This table reports calculated maximum gap near the Fermi level and distance to the site's neighbours for 8 point defects in crystals that contain bromine. All values come from rev-vdW-DF2 calculations performed in VASP.

| crystal | crystal structure | defect | max. gap near the Fermi level (eV) | mean distance to neighbours (Å) |
|---|---|---|---|---|
| NbBr4 | C2/m | 4.17% Te | 0.655 | 2.705 |
| InBr | Cmcm | Te-doped, cell of 24 atoms | 0.666 | 3.132 |
| AuBr | P4_2/ncm | 12.5% Pt | 0.751 | 2.436 |
| TiBr3 | R-3 | 25% Mn | 0.830 | 2.624 |
| Ga2AsBr | R3m | 25% S, −0.5% biaxial strain in the (0001) plane | 0.957 | 2.434 |
| BrF3 | Cmc2_1 | 12.5% Te | 2.119 | 1.892 |
| Bi2BrClO2 | P4mm | Cd-doped, cell of 24 atoms | 2.473 | 2.379 |
| H6C6Br3N | P2_1/m | I-doped, cell of 32 atoms | 3.353 | 2.117 |

In the majority of cases, the crystals of larger distance to the site's neighbours are those of smaller maximum gap near the Fermi level. An exception is Te-doped InBr. Its distance to the site's neighbours (3.132 Å) is larger than that of NbBr4 with 4.17% Te (2.705 Å), yet its maximum gap near the Fermi level, 0.666 eV, is larger than the 0.655 eV of NbBr4 with 4.17% Te.